Crystals of two elements compared by densities

Here we compare densities for 10 crystals of two elements. The values come from calculations with vdW-DF, run in VASP. The mean atomic mass is not a calculated result. It follows from the formula.

```
crystal             density (g/cm³)  mean atomic mass (u)
WC (WC type)                  15.00                 97.93
TaN (NiAs type)               14.40                 97.48
NbIr (P4/mmm)                 14.29                142.56
NbRh (P4/mmm)                  9.94                 97.91
MoP (rock salt)                6.65                 63.46
Cu2O (Pn-3m)                   5.63                 47.70
TaF3 (ReO3 type)               5.45                 59.49
GaAs (zinc blende)             4.81                 72.32
TiSi2 (Fddd)                   3.90                 34.68
SiC (zinc blende)              3.11                 20.05
```

Compare the two ends. WC shows the highest density, 15.00 g/cm³. SiC shows the lowest density, 3.11 g/cm³. In most cases, the density is higher when the mean atomic mass is higher. This is a tendency, not a law. Not every crystal fits. GaAs has a higher mean atomic mass than Cu2O (72.32 u against 47.70 u), but a lower density (4.81 g/cm³ against 5.63 g/cm³). The volume per atom of GaAs is 25.0 Å³. For Cu2O it is 14.1 Å³. This difference is the reason GaAs is less dense, even with its heavier atoms. Density is mean atomic mass divided by volume per atom. Compare WC with NbRh. Their mean atomic mass values, 97.93 u and 97.91 u, nearly match. Their density values, 15.00 g/cm³ and 9.94 g/cm³, clearly do not.